## Computed longitudinal speed of sound, mean nearest-neighbour distance, Debye temperature and elastic constant C11 for crystals with the antifluorite structure

Below are calculated longitudinal speed of sound, mean nearest-neighbour distance, Debye temperature and elastic constant C11 for 11 crystals with the antifluorite structure. The values come from HSE06 calculations run in the unnamed plane-wave code.

```
crystal,longitudinal speed of sound (km/s),mean nearest-neighbour distance (Å),elastic Debye temperature (K),C11 (GPa)
Be2C,14.75,1.865,1721.5,612
Mg2C,9.27,2.344,817.9,301
Al2Co,6.79,2.421,475.5,208
Zn2Si,4.87,2.558,332.0,109
K2O,4.57,2.769,289.9,68
Zn2Ge,4.07,2.608,261.5,92
In2Rh,4.11,2.736,232.0,149
Cd2Si,3.81,2.789,231.8,88
In2Pd,3.78,2.772,212.5,120
Rb2O,3.12,2.933,172.0,62
Zn2Sn,3.21,2.777,145.6,59
```

Mean nearest-neighbour distance and longitudinal speed of sound mostly move in opposite directions in this set. The trend does not hold for K2O compared with Zn2Ge. With a mean nearest-neighbour distance of 2.769 Å against 2.608 Å, K2O still has the higher longitudinal speed of sound, 4.57 km/s against 4.07 km/s. Replacing one element by the next one down its group raises the mean nearest-neighbour distance each time: Zn2Si 2.558 Å, Zn2Ge 2.608 Å, Zn2Sn 2.777 Å.